# Mean nearest-neighbour distance, electron affinity and minimum direct gap across films with (001) faces, calculated values

The mean nearest-neighbour distance, electron affinity and minimum direct gap of 6 films with (001) faces are tabulated below. I obtained them from calculations with PBE+D3(BJ), carried out in CP2K 2026.2.

```
crystal	crystal structure	film	mean nearest-neighbour distance (Å)	electron affinity (eV)	minimum direct gap (eV)
MgO(001)	rock salt	12.7 Å	2.12	1.522	3.71
SrS(001)	rock salt	12.0 Å	2.98	1.647	2.88
CsGaS2(001)	C2/c	8.3 Å	2.55	2.682	2.56
TeO2(001)	P4_32_12	7.4 Å	1.96	3.591	2.81
SrCuO2(001)	Cmcm	3.9 Å	2.00	3.771	0.55
AlInO3(001)	C2/m	11.7 Å	1.84	5.639	0.92
```

SrS(001) has the largest mean nearest-neighbour distance in the table, at 2.98 Å, and AlInO3(001) the smallest mean nearest-neighbour distance, at 1.84 Å. The data show an inverse link between electron affinity and mean nearest-neighbour distance, although some crystals may not follow it. Not every crystal fits. Compared with MgO(001), SrS(001) has a larger electron affinity (1.647 eV versus 1.522 eV) but a larger mean nearest-neighbour distance (2.98 Å versus 2.12 Å).